# Calculated change in volume per atom, distance to the site's neighbours, maximum atomic spin moment and density of states near the Fermi level for point defects in crystals that contain selenium

The table lists change in volume per atom, distance to the site's neighbours, maximum atomic spin moment and density of states near the Fermi level for 6 point defects in crystals that contain selenium. All values were calculated with PBEsol in the unnamed plane-wave code.

```
crystal     crystal structure                                                                defect  change in volume (%)  mean distance to neighbours (Å)  max. spin moment of an atom (μB)  DOS within 0.4 eV of the Fermi level (states/eV per atom)
Mn2SeS                   C2/m  P-doped, +3.6% biaxial strain in the (11-20) plane, cell of 36 atoms                  -0.8                             2.46                              3.89                                                      0.593
ThMnSe3                  Cmcm                                                               5.56% P                  -2.7                             2.72                              3.89                                                      0.356
Cr4InCuSe8              F-43m                                            Bi-doped, cell of 28 atoms                   1.1                             2.68                              2.92                                                      0.243
CrNiSe2                 P-3m1                                             S-doped, cell of 36 atoms                  -0.6                             2.28                              2.63                                                      0.616
Fe2SeO                   Cmmm                                            As-doped, cell of 32 atoms                   3.0                             2.22                              2.60                                                      0.896
In2Ni3Se2                R-3m                                            Fe-doped, cell of 28 atoms                   0.3                             2.27                              1.70                                                      0.534
```

- In most cases, the density of states near the Fermi level is lower when the distance to the site's neighbours is larger. This is a tendency, not a law.
- Take P-doped Mn2SeS and Fe-doped In2Ni3Se2. P-doped Mn2SeS has the larger distance to the site's neighbours, 2.46 Å against 2.27 Å. But its density of states near the Fermi level is higher, 0.593 states/eV per atom against 0.534 states/eV per atom.
- Compare the two ends. As-doped Fe2SeO shows the highest density of states near the Fermi level, 0.896 states/eV per atom. Bi-doped Cr4InCuSe8 shows the lowest density of states near the Fermi level, 0.243 states/eV per atom.